**Carbon interstitials compared by defect formation energy and density of states near the Fermi level**

This brief covers 17 carbon interstitials. For each, it gives defect formation energy and density of states near the Fermi level. The values come from PBEsol calculations run in SIESTA.

| crystal | crystal structure | defect | defect formation energy (eV) | DOS within 0.4 eV of the Fermi level (states/eV per atom) |
|---|---|---|---|---|
| Si8GeC7 | Cm | C interstitial, cell of 33 atoms | 4.8 | 0.06 |
| ScN | rock salt | C interstitial, cell of 33 atoms | 5.5 | 0.13 |
| NbN | WC type | C interstitial, cell of 37 atoms | 5.5 | 0.16 |
| Zn7Mo | Fm-3m | C interstitial, cell of 33 atoms | 1.7 | 0.25 |
| Hf5NbAl2C4 | P3m1 | C interstitial, cell of 37 atoms | 0.7 | 0.28 |
| TaSi2 | P6_422 | C interstitial, cell of 28 atoms | 3.6 | 0.29 |
| Na2Au | I4/mcm | C interstitial, cell of 25 atoms | 3.6 | 0.32 |
| Sb | R-3m | C interstitial, cell of 33 atoms | 3.8 | 0.34 |
| MnGa4 | Im-3m | C interstitial, cell of 31 atoms | 2.8 | 0.34 |
| BaSi2 | CdI2 type | C interstitial, cell of 28 atoms | 2.3 | 0.39 |
| MgTl | CsCl type | C interstitial, cell of 33 atoms | 2.8 | 0.39 |
| Nb2CS | P6_3/mmc | C interstitial, cell of 33 atoms | 3.7 | 0.40 |
| Mg | fcc | C interstitial, cell of 28 atoms | 0.9 | 0.41 |
| PtSnTe4 | P2/m | C interstitial, cell of 25 atoms | 4.1 | 0.41 |
| Ba3Mo2O7 | I4/mmm | C interstitial, cell of 25 atoms | 7.4 | 0.45 |
| Nb2SnC | P6_3/mmc | C interstitial, cell of 33 atoms | 3.2 | 0.50 |
| ScSn3 | P6_3/mmc | C interstitial, cell of 25 atoms | 1.8 | 0.54 |

In this set, the density of states near the Fermi level does not follow the defect formation energy in any clear way. No crystal here exceeds the C interstitial in Ba3Mo2O7 in defect formation energy, at 7.4 eV. None falls below the C interstitial in Hf5NbAl2C4, at 0.7 eV.